### Lattice parameter a, transverse speed of sound and Young's modulus of crystals of space group Pm-3n

We look at 13 crystals of space group Pm-3n. The table gives their lattice parameter a, transverse speed of sound and Young's modulus. The values were calculated in VASP with PBEsol.

\begin{tabular}{lrrr}
\hline
crystal & a (Å) & transverse speed of sound (km/s) & Young's modulus (GPa) \\
\hline
AlW3 & 4.958 & 3.107 & 384.4 \\
W & 5.036 & 2.756 & 378.6 \\
Mo3Si & 4.863 & 3.946 & 356.4 \\
V3Ir & 4.730 & 3.491 & 338.8 \\
Cr3Sn & 4.731 & 3.361 & 254.1 \\
Nb3Rh & 5.105 & 3.121 & 244.0 \\
Nb3Pt & 5.128 & 2.767 & 236.7 \\
Ta3Si & 5.074 & 2.408 & 222.9 \\
V3Cu & 4.652 & 3.357 & 212.4 \\
Ti3Hg & 5.121 & 3.007 & 193.4 \\
AgMo3 & 4.986 & 2.528 & 186.2 \\
Zr3Au & 5.450 & 2.488 & 155.5 \\
Ti3Sb & 5.154 & 2.089 & 78.6 \\
\hline
\end{tabular}

Mo3Si has the highest transverse speed of sound in the table, 3.946 km/s. The lowest transverse speed of sound belongs to Ti3Sb, with 2.089 km/s. As a rule, the transverse speed of sound is lower in the crystals whose lattice parameter a is larger. The rule is not strict. Not every pair follows the trend. Take Mo3Si and V3Cu, with a lattice parameter a of 4.863 Å and 4.652 Å. The transverse speed of sound values are 3.946 km/s and 3.357 km/s. So the transverse speed of sound of Mo3Si is higher, against the trend. Nb3Rh and AgMo3 give a second exception. Nb3Rh has the larger lattice parameter a, 5.105 Å against 4.986 Å. Yet its transverse speed of sound is higher, at 3.121 km/s against 2.528 km/s for AgMo3.